Listed below are 14 crystals that contain aluminium together with their density, volume per atom and formation energy, each obtained from a SevenNet-l3i5 calculation in SevenNet.

| crystal | density (g/cm³) | volume per atom (Å³) | formation energy (eV/atom) |
|---|---|---|---|
| Al2Ga2InSb5 (Imm2) | 4.88 | 31.214 | −0.1428 |
| Sr4AlGa3Ge4 (P-6m2) | 4.73 | 25.648 | −0.5173 |
| Mg5Al3 (Amm2) | 2.09 | 20.081 | 0.0143 |
| AlCoAg (half-Heusler) | 6.18 | 17.354 | 0.4368 |
| Al3Co2Cu3 (P-6m2) | 6.18 | 13.086 | −0.1999 |
| Al4Ni3Pt (P4/mmm) | 7.82 | 12.722 | −0.7520 |
| Sc2AlN3 (R3) | 3.47 | 12.668 | −1.5724 |
| ScAl2GaN4 (P-42m) | 3.92 | 11.889 | −1.1815 |
| Al4CdSnO8 (C2/m) | 4.82 | 11.493 | −2.1138 |
| ScAl2InO6 (P-3m1) | 4.71 | 10.914 | −2.7680 |
| LuAl4In3O12 (R3) | 6.47 | 10.511 | −2.5024 |
| LaScAl2O6 (Fm-3m) | 5.32 | 10.420 | −3.0570 |
| AlInO3 (R-3c) | 6.14 | 10.261 | −2.1899 |
| NbAlO4 (P-4m2) | 4.99 | 10.208 | −2.5118 |

The largest volume per atom in the table belongs to Al2Ga2InSb5 (31.214 Å³). The smallest volume per atom belongs to NbAlO4 (10.208 Å³). The formation energy and the volume per atom broadly rise together: entries whose formation energy is higher mostly have a volume per atom that is larger too. AlInO3 and ScAl2InO6 illustrate an exception: the formation energy of AlInO3 (−2.1899 eV/atom) is higher than that of ScAl2InO6 (−2.7680 eV/atom), but the volume per atom of AlInO3 (10.261 Å³) is smaller than that of ScAl2InO6 (10.914 Å³). If the table is divided according to whether the crystals contain gallium, the 3 that do have a mean volume per atom of 22.917 Å³ and the rest 12.702 Å³.